Crystals of space group Cm and their calculated maximum zone-centre phonon frequency without LO shift and electronic permittivity

For 8 crystals of space group Cm, the maximum zone-centre phonon frequency without LO shift and electronic permittivity listed in the table are results of calculations carried out with the unnamed plane-wave code at the PBEsol level.

```
crystal     max. phonon at Γ, no LO shift (cm⁻¹)  electronic relative permittivity
Na3Y3Se5S                                 240.91                              6.07
Mg2PbTe2Se                                282.12                              7.38
Al4AsP3                                   430.37                              8.60
ScGaO3                                    729.80                              4.57
AlB5As2P4                                 787.05                             10.23
YAl2InO6                                  793.61                              4.06
ZrHfSi2O8                                 935.31                              3.85
Al2SiGeO7                                1095.97                              3.24
```

Al2SiGeO7 has the lowest electronic permittivity in the table, 3.24, whereas that of AlB5As2P4, 10.23, is the highest. Taken together, the entries show the maximum zone-centre phonon frequency without LO shift falling as the electronic permittivity grows in most cases, so that a higher electronic permittivity mostly goes with a lower maximum zone-centre phonon frequency without LO shift. One pair that goes against it is AlB5As2P4 and Na3Y3Se5S. Although AlB5As2P4 has the higher electronic permittivity, 10.23 compared with 6.07, its maximum zone-centre phonon frequency without LO shift of 787.05 cm⁻¹ is higher than the 240.91 cm⁻¹ of Na3Y3Se5S. A mean electronic permittivity of 3.93 is found for the 4 crystals that contain oxygen, whereas the others reach an average of 8.07.